**Calculated mean nearest-neighbour distance and band gap for crystals that contain magnesium**

Listed below are 11 crystals that contain magnesium with their mean nearest-neighbour distance and band gap, all calculated in VASP with BLYP.

| crystal | structure | mean nearest-neighbour distance (Å) | band gap (eV) |
|---|---|---|---|
| MgO | rock salt | 2.1341 | 4.632 |
| MgCN2 | R-3m | 1.4830 | 3.804 |
| MgO | CsCl type | 2.3105 | 2.420 |
| Mg3BeTe4 | P-43m | 2.6634 | 2.284 |
| Mg4CdS5 | R3m | 2.4962 | 2.196 |
| Mg4TeSe2S | Cm | 2.5882 | 1.936 |
| MgZnO2 | Pm | 2.0046 | 1.732 |
| Mg3Zn2CdO6 | Pm | 2.0208 | 1.278 |
| Mg3ZnCd2O6 | Pm | 2.0401 | 1.035 |
| MgCdO2 | Pm | 2.0569 | 0.777 |
| MgB2 | P6/mmm | 2.0249 | 0.000 |

The largest band gap is found for MgO (rock salt) and the smallest for MgB2, with 4.632 eV and 0.000 eV. Sorting the table by band gap leaves the mean nearest-neighbour distance without a clear pattern. These calculations say nothing about whether every crystal listed can be made, and some are known only on paper.